Computed volume per atom, formation energy and density of crystals that contain tungsten

The values of volume per atom, formation energy and density in the table come from PBE+D3(BJ) calculations in GPAW on 11 crystals that contain tungsten. We derive the mean atomic mass from the formula, not from the calculations.

```
crystal      structure  volume per atom (Å³)  formation energy (eV/atom)  density (g/cm³)  mean atomic mass (u)
VWTe2Se2          P3m1                 21.59                      -0.397              8.3                   108
W2Mo2Te3Se5       P3m1                 21.27                      -0.439              8.7                   111
WMoTeSe2S           Pm                 20.37                      -0.579              8.1                   100
WSnS4            P-6m2                 19.47                      -0.506              6.1                    72
TaWSe2S2            Cm                 19.29                      -0.862              8.4                    98
TaNbW2Se4S4      P-6m2                 19.21                      -0.881              7.8                    90
W2Se3S            P2/m                 19.21                      -0.661              9.2                   106
W2Se3S           P-3m1                 19.19                      -0.655              9.2                   106
TaWS4             Pmma                 18.11                      -1.065              7.5                    82
NbWS4             Pmma                 18.03                      -1.069              6.2                    67
NbVW2SeS7           Pm                 17.74                      -0.961              6.4                    68
```

For the 8 crystals that contain selenium, the mean density is 8.3 g/cm³, while the remaining crystals average 6.6 g/cm³. Crystals with a higher density mostly have a higher mean atomic mass as well. One exception involves W2Se3S (P2/m) and VWTe2Se2. The density of W2Se3S (P2/m) is higher (9.2 g/cm³ against 8.3 g/cm³), but its mean atomic mass is lower (106 u against 108 u). Although the atoms of VWTe2Se2 are heavier than those of W2Se3S (P2/m), VWTe2Se2 has the lower density. Density is mean atomic mass over volume per atom, and the volume per atom of VWTe2Se2 (21.59 Å³) exceeds that of W2Se3S (P2/m) (19.21 Å³).